**Calculated distance to the site's neighbours and change in volume per atom of nitrogen-doped crystals**

The table below lists the calculated distance to the site's neighbours and change in volume per atom of 7 nitrogen-doped crystals. All values were obtained with CHGNet 0.3.0 in the chgnet package.

```
crystal  crystal structure                                                              defect  mean distance to neighbours (Å)  change in volume (%)
SiC                     Pm                                           N-doped, cell of 24 atoms                             2.03                   3.6
TeO3                  R-3c                                           N-doped, cell of 32 atoms                             1.99                   0.4
Zn2CdO3             P6_3mc                                           N-doped, cell of 36 atoms                             2.10                   0.1
Si5SnC6               P3m1                                           N-doped, cell of 36 atoms                             1.95                   0.0
Si3SnC4                R3m  N-doped, −0.5% biaxial strain in the (111) plane, cell of 32 atoms                             1.98                   0.0
B4C                   R-3m                                           N-doped, cell of 60 atoms                             1.32                  -0.2
MnP2O6               P-31m                                           N-doped, cell of 27 atoms                             1.71                  -0.7
```

In general, the change in volume per atom is larger where the distance to the site's neighbours is larger, although the trend is not strict. Compare N-doped Zn2CdO3 with N-doped SiC. The distance to the site's neighbours is larger for N-doped Zn2CdO3 (2.10 Å against 2.03 Å), but the change in volume per atom of N-doped Zn2CdO3 is smaller (0.1 % against 3.6 %). The largest distance to the site's neighbours in the table belongs to N-doped Zn2CdO3 (2.10 Å), and the smallest belongs to N-doped B4C (1.32 Å).